## Fermi velocity and density of crystals with the bcc structure

SIESTA calculations at the PW91 level gave the Fermi velocity and density of the 9 crystals with the bcc structure listed here.

```
crystal  mean Fermi velocity (×10⁵ m/s)  density (g/cm³)
Li                                8.445             0.58
Na                               11.185             1.05
In                               13.817             6.75
Mn                                2.574             8.33
Nb                                5.502             8.50
Ag                               14.006             9.92
Pd                                4.455            11.46
Ta                                5.934            16.50
Au                               14.022            17.93
```

The highest density belongs to Au, the lowest to Li. The density does not follow the Fermi velocity in any clear way here.